Calculated values of band gap and volume per atom for crystals of space group P2/m that contain germanium

We calculated the band gap and volume per atom of 9 crystals of space group P2/m that contain germanium with PBE in the unnamed plane-wave code. The table reports the results.

| crystal | band gap (eV) | volume per atom (Å³) |
|---|---|---|
| Ti2SiGe | 0.0 | 15.4 |
| Ge3C | 0.0 | 18.3 |
| SiGe3 | 0.0 | 22.9 |
| Ge4Te2SeS | 0.2 | 24.2 |
| ZrSiGe2O8 | 1.2 | 10.3 |
| Ti3GeO8 | 1.6 | 10.4 |
| Zr3GeO8 | 2.3 | 12.3 |
| Hf3GeO8 | 2.4 | 12.1 |
| Si3GeO8 | 3.5 | 8.5 |

The band gap climbs steadily in the series Ti3GeO8 1.6 eV, Zr3GeO8 2.3 eV, Hf3GeO8 2.4 eV, in which one element descends its group. The band gap and the volume per atom broadly run in opposite directions. The tendency does not hold for Ge4Te2SeS and Ti2SiGe. Although the band gap is larger for Ge4Te2SeS, at 0.2 eV compared with 0.0 eV, its volume per atom of 24.2 Å³ is larger than the 15.4 Å³ of Ti2SiGe. For the 5 crystals that contain oxygen, the mean band gap is 2.2 eV. It is 0.1 eV for all other crystals.